Minimum direct gaps for a set of crystals of space group R-3c

For 12 crystals of space group R-3c, the minimum direct gaps were calculated with LDA, using GPAW, and are collected in the table below. These calculations use structures that had already been relaxed with PBEsol. The mean atomic mass in the table is fixed by the formula of each crystal, so no calculation is needed for it.

```
crystal  minimum direct gap (eV)  mean atomic mass (u)
AlInO3                      2.10                  38.0
YAlO3                       5.06                  32.8
ScBO3                       4.17                  20.8
YCoO3                       0.21                  39.2
TaAgO3                      1.64                  67.4
TiHgO3                      1.41                  59.3
TiZnO3                      2.36                  32.2
InBO3                       3.25                  34.7
GaBO3                       4.09                  25.7
Al2O3                       6.08                  20.4
AlGaO3                      3.00                  28.9
AlBiO3                      2.62                  56.8
```

There is a general trend in the table. When the minimum direct gap is larger, the mean atomic mass is in most cases lower. Compare YAlO3 with GaBO3: the minimum direct gap is larger for YAlO3 (5.06 eV) than for GaBO3 (4.09 eV), while the mean atomic mass of YAlO3 (32.8 u) is higher than that of GaBO3 (25.7 u). This is an exception to the tendency. The tendency is broken once more by TaAgO3 and YCoO3. For TaAgO3 we find a minimum direct gap of 1.64 eV, and for YCoO3 one of 0.21 eV, so TaAgO3 has the larger minimum direct gap. Its mean atomic mass, however, is 67.4 u and therefore higher than the 39.2 u found for YCoO3. No crystal in the table has a minimum direct gap above that of Al2O3, which is 6.08 eV, and none has one below that of YCoO3, which is 0.21 eV.